Below are volume per atom and density of states near the Fermi level of 8 crystals that contain nitrogen, calculated with PBEsol using Quantum ESPRESSO.

| crystal | volume per atom (Å³) | DOS within 0.2 eV of the Fermi level (states/eV per atom) |
|---|---|---|
| VCrMo2N4 (P-6m2) | 8.919 | 0.5 |
| Zr4C3N (Pm-3m) | 12.485 | 0.2 |
| ZrN (zinc blende) | 14.912 | 0.4 |
| Ti3CN2 (I4/mmm) | 9.484 | 0.3 |
| Cr4CN3 (Pmmm) | 8.324 | 0.8 |
| GaGeN2 (P6_3/mmc) | 11.810 | 0.4 |
| ZrMoCN (R3m) | 11.035 | 0.4 |
| Zr2Hf2C3N (R3m) | 12.285 | 0.2 |

At 14.912 Å³, the volume per atom of ZrN is the largest here. The volume per atom of Cr4CN3, 8.324 Å³, is the smallest. The density of states near the Fermi level and the volume per atom tend to move in opposite directions: higher density of states near the Fermi level, smaller volume per atom.

Compare ZrN and Ti3CN2: the density of states near the Fermi level of ZrN is higher (0.4 states/eV per atom against 0.3 states/eV per atom), while its volume per atom is larger (14.912 Å³ against 9.484 Å³). The 4 crystals that contain zirconium have a mean volume per atom of 12.679 Å³, the others 9.634 Å³.